Below are calculated mean nearest-neighbour distance, lattice parameter c and band gap for 8 crystals of space group P-4m2 that contain selenium. The calculations used SCAN and ran in VASP 6.6.1. The mean atomic mass is bookkeeping. It follows from the formula of each crystal.

| crystal | mean nearest-neighbour distance (Å) | c (Å) | band gap (eV) | mean atomic mass (u) |
|---|---|---|---|---|
| Be2SeS | 2.150 | 5.002 | 2.969 | 32.26 |
| Be2TeSe | 2.310 | 5.396 | 2.220 | 56.15 |
| Zn2SeS | 2.366 | 5.523 | 2.135 | 60.45 |
| InCuSe2 | 2.465 | 5.779 | 0.000 | 84.08 |
| Cd2SeS | 2.576 | 5.995 | 1.158 | 83.96 |
| Mg2TeSe | 2.642 | 6.172 | 2.498 | 63.80 |
| ZrHfSe4 | 2.657 | 6.733 | 0.554 | 97.60 |
| Cd2TeSe | 2.712 | 6.279 | 0.801 | 107.85 |

ZrHfSe4 has the largest lattice parameter c in the table, at 6.733 Å. Be2SeS has the smallest, at 5.002 Å. In most cases, the crystal with the larger lattice parameter c also has the larger mean nearest-neighbour distance. The tendency does not hold for ZrHfSe4 and Cd2TeSe. With 6.733 Å against 6.279 Å, ZrHfSe4 has the larger lattice parameter c, but with 2.657 Å against 2.712 Å, its mean nearest-neighbour distance is smaller. 3 crystals in the table contain sulfur. Their mean lattice parameter c is 5.507 Å. For the rest, it is 6.072 Å.